**Young's modulus and effective electron mass, computed for crystals that contain oxygen**

This table contains 12 crystals that contain oxygen with their Young's modulus and effective electron mass, calculated with PBEsol in VASP 6.6.1.

| crystal | Young's modulus (GPa) | electron mass (mₑ) |
|---|---|---|
| SrZnO2 (R-3m) | 37 | 0.51 |
| SiGeAs2O (Cc) | 58 | 0.34 |
| Sr2CaMoO6 (Fm-3m) | 104 | 0.82 |
| Zr3HfO8 (C222) | 114 | 0.61 |
| NaSr2AuO4 (P4/mmm) | 126 | 0.65 |
| Zn4Ga2O7 (P6_3/mmc) | 133 | 0.17 |
| SnO2 (Pbca) | 188 | 0.18 |
| YScGa2O6 (R3) | 192 | 0.39 |
| AlCuO2 (R-3m) | 215 | 0.68 |
| Ni4SiGeO8 (F-43m) | 219 | 0.74 |
| ZrHf2Si4SnO16 (P-4m2) | 267 | 0.60 |
| Si2GeSnO8 (Pmmm) | 347 | 0.30 |

No clear dependence of effective electron mass on Young's modulus is apparent in these data.